### Distance to the site's neighbours and change in volume per atom calculated for magnesium-doped crystals

Calculated values of distance to the site's neighbours and change in volume per atom are given below for 10 magnesium-doped crystals. All were obtained with GFN1-xTB using tblite 0.8.0.

```
crystal,crystal structure,defect,mean distance to neighbours (Å),change in volume (%)
Al2GaIn2P5,Cm,"Mg-doped, cell of 30 atoms",2.4962,-0.5
GaAlAs2,P3m1,"Mg-doped, cell of 32 atoms",2.5072,0.5
Ga5BAs6,P3m1,"Mg-doped, cell of 48 atoms",2.4662,1.8
Al2GaInAsP3,Cm,"Mg-doped, cell of 48 atoms",2.4834,0.4
LiPd7,Fm-3m,"Mg-doped, cell of 32 atoms",2.8252,0.6
GaInP2,P-4m2,"Mg-doped, cell of 32 atoms",2.4678,-0.7
AlP,zinc blende,"Mg-doped, cell of 32 atoms",2.5165,0.6
AlGa2As3,I-4m2,"Mg-doped, cell of 30 atoms",2.5270,0.5
GaAl3As4,Cm,"Mg-doped, cell of 32 atoms",2.5082,-0.1
Al4AsP3,Amm2,"Mg-doped, −1.2% biaxial strain in the (001) plane, cell of 32 atoms",2.4886,0.8
```

No clear relation between the change in volume per atom and the distance to the site's neighbours is apparent in this table. Of all entries, the distance to the site's neighbours is largest for Mg-doped LiPd7 (2.8252 Å) and smallest for Mg-doped Ga5BAs6 (2.4662 Å).